# Table of formation energy, volume per atom and band gap for crystals that contain zirconium

The following table gathers 7 crystals that contain zirconium, together with their formation energy, volume per atom and band gap as calculated at the revPBE level in the unnamed plane-wave code.

| crystal | structure | formation energy (eV/atom) | volume per atom (Å³) | band gap (eV) |
|---|---|---|---|---|
| SrZrO3 | I4/mcm | -3.12 | 14.44 | 3.63 |
| BaZr2PbO6 | P4/mmm | -2.70 | 15.15 | 3.31 |
| Zr3HfS8 | P-4m2 | -1.25 | 21.16 | 0.92 |
| Zr3HfO8 | P-4m2 | -3.21 | 11.75 | 4.14 |
| Ba4Zr2SnPbO12 | I4/mmm | -2.44 | 15.54 | 0.83 |
| Sr2ZrHfO6 | I4/m | -3.14 | 14.35 | 3.83 |
| BaZrHfPbO6 | Pmmm | -2.72 | 15.04 | 3.34 |

Every crystal occupies the same position whether you rank the table by formation energy or by volume per atom. Measured band gaps are usually larger than those calculated with revPBE. revPBE usually gives volumes slightly larger than measured ones, and so densities that are slightly too low.